Calculated longitudinal speed of sound, formation energy, Debye temperature and Young's modulus of crystals that contain cadmium

All values in the table are calculated. They cover the longitudinal speed of sound, formation energy, Debye temperature and Young's modulus of 9 crystals that contain cadmium and come from PBEsol runs in the unnamed code.

<table>
<tr><th>crystal</th><th>structure</th><th>longitudinal speed of sound (km/s)</th><th>formation energy (eV/atom)</th><th>elastic Debye temperature (K)</th><th>Young's modulus (GPa)</th></tr>
<tr><td>Mg2CdHg3S6</td><td>Cm</td><td>3.860</td><td>−0.6753</td><td>201.8</td><td>45.2</td></tr>
<tr><td>Cd6Se5S</td><td>R3</td><td>3.644</td><td>−0.5787</td><td>184.7</td><td>41.9</td></tr>
<tr><td>MgCr4CdSe8</td><td>F-43m</td><td>4.472</td><td>−0.5893</td><td>259.4</td><td>67.5</td></tr>
<tr><td>Mg3Zn2CdO6</td><td>P3m1</td><td>6.886</td><td>−1.9638</td><td>576.0</td><td>205.2</td></tr>
<tr><td>Mg3Cd3SeS5</td><td>Pmm2</td><td>5.364</td><td>−0.9784</td><td>373.1</td><td>108.3</td></tr>
<tr><td>Li2CdSiTe4</td><td>I-42m</td><td>3.056</td><td>−0.4778</td><td>161.5</td><td>27.9</td></tr>
<tr><td>HgCdSe2</td><td>P3m1</td><td>3.200</td><td>−0.3825</td><td>157.7</td><td>38.8</td></tr>
<tr><td>CdSiAs2</td><td>I-42d</td><td>4.657</td><td>−0.1009</td><td>292.0</td><td>83.8</td></tr>
<tr><td>Zn2CdHgS4</td><td>R3m</td><td>4.250</td><td>−0.5914</td><td>244.7</td><td>61.1</td></tr>
</table>

The order by Young's modulus matches the order by longitudinal speed of sound without exception.